# Results on change in volume per atom and distance to the site's neighbours for point defects in crystals that contain zinc

The table below lists change in volume per atom and distance to the site's neighbours for 12 point defects in crystals that contain zinc, all calculated at the PW91 level with SIESTA 5.4.2.

```
crystal     crystal structure                                                              defect  change in volume (%)  mean distance to neighbours (Å)
Zn5Hg3Se8                  Pm                                                            12.5% As                -0.635                           2.5501
ZnCdO2                   P3m1                                          Fe-doped, cell of 36 atoms                 0.392                           1.9599
ZnS                      Imm2                     25% P, +0.75% biaxial strain in the (110) plane                 0.422                           2.3273
ZnPbO2                 P4/nmm                       25% Al, +2% biaxial strain in the (001) plane                 0.491                           1.9180
ZnHgSe2                   R3m  In-doped, −1% biaxial strain in the (0001) plane, cell of 28 atoms                 0.841                           2.6630
Zn2HgS3                P6_3mc                                          In-doped, cell of 36 atoms                 0.908                           2.5870
Zn2SeS                 Pmn2_1                                                            12.5% As                 0.965                           2.4324
MgZn2Cd3S6               P3m1                                          In-doped, cell of 36 atoms                 1.128                           2.6063
CdZnS2                   P3m1                                          Al-doped, cell of 36 atoms                 1.402                           2.3801
Zn8SeS7                    Pm                                                            6.25% Al                 1.593                           2.3446
Li2ZnCdP2                 R3m                                                            14.3% Bi                 2.534                           3.0040
RbZnF3       cubic perovskite                                          Cd-doped, cell of 40 atoms                 2.908                           2.2124
```

Ranked by change in volume per atom, Cd-doped RbZnF3 stands at the top with 2.908 % and Zn5Hg3Se8 with 12.5% As at the bottom with -0.635 %. In this table, change in volume per atom and distance to the site's neighbours show no clear relation to each other. Of the crystals listed, 3 contain mercury. Their mean change in volume per atom is 0.371 %, while the remaining ones average 1.315 %.